**The maximum gap near the Fermi level and distance to the site's neighbours of lead-doped crystals**

The table lists the maximum gap near the Fermi level and distance to the site's neighbours of 9 lead-doped crystals, calculated with PBEsol in VASP 6.6.1.

```
crystal     crystal structure                                                             defect  max. gap near the Fermi level (eV)  mean distance to neighbours (Å)
ScSbTe3                     –                                  Pb-doped, sheet, cell of 20 atoms                                0.56                            3.161
Bi3SbS6                     –                                  Pb-doped, sheet, cell of 20 atoms                                0.60                            2.894
ZnIn2Se4                  I-4  Pb-doped, −1% biaxial strain in the (001) plane, cell of 35 atoms                                0.61                            2.794
AlGa2P3                  P3m1                                         Pb-doped, cell of 36 atoms                                0.85                            2.651
CdS               zinc blende                                         Pb-doped, cell of 32 atoms                                0.91                            2.783
Na2LiAlH6               Fm-3m                                         Pb-doped, cell of 40 atoms                                1.32                            2.119
Sc2Ga5InN8              P-42m                                         Pb-doped, cell of 32 atoms                                1.36                            2.221
Sc3InO6                    R3                                         Pb-doped, cell of 40 atoms                                1.95                            2.341
NaIO2F2                  Cmcm                                         Pb-doped, cell of 24 atoms                                2.22                            2.424
```

In most cases, the maximum gap near the Fermi level is smaller where the distance to the site's neighbours is larger. The trend does not hold for Pb-doped NaIO2F2 and Pb-doped Na2LiAlH6. Although the distance to the site's neighbours of Pb-doped NaIO2F2 is larger (2.424 Å versus 2.119 Å), its maximum gap near the Fermi level, 2.22 eV, is larger than that of Pb-doped Na2LiAlH6, 1.32 eV.